Computed values for crystals that contain sodium: band gaps

For 10 crystals that contain sodium, the band gaps were calculated with GLLB-SC using GPAW, and the results are collected below. The structures used here were not relaxed with the same method. They had been relaxed with PBEsol first. The mean atomic mass is listed for reference. It was not computed. It is fixed by the formula.

```
crystal	band gap (eV)	mean atomic mass (u)
NaSi2N3 (Cmc2_1)	6.951	20
NaCuO (I4/mmm)	3.267	34
NaRhO2 (R-3m)	2.651	39
NaNbS2 (P6_3/mmc)	1.272	45
KNaSe (half-Heusler)	5.311	47
Na2In2GeS6 (Cc)	4.018	49
NaTaO3 (R3c)	5.148	50
NaScHf2O6 (Pmm2)	6.065	52
Na2HgO2 (I4/mmm)	4.035	56
NaTlO2 (R-3m)	2.130	65
```

In this table, knowing the band gap of a crystal tells you little about its mean atomic mass. The two are not clearly linked. In this set, NaSi2N3 has the largest band gap: 6.951 eV. NaNbS2 lies at the other end, with 1.272 eV.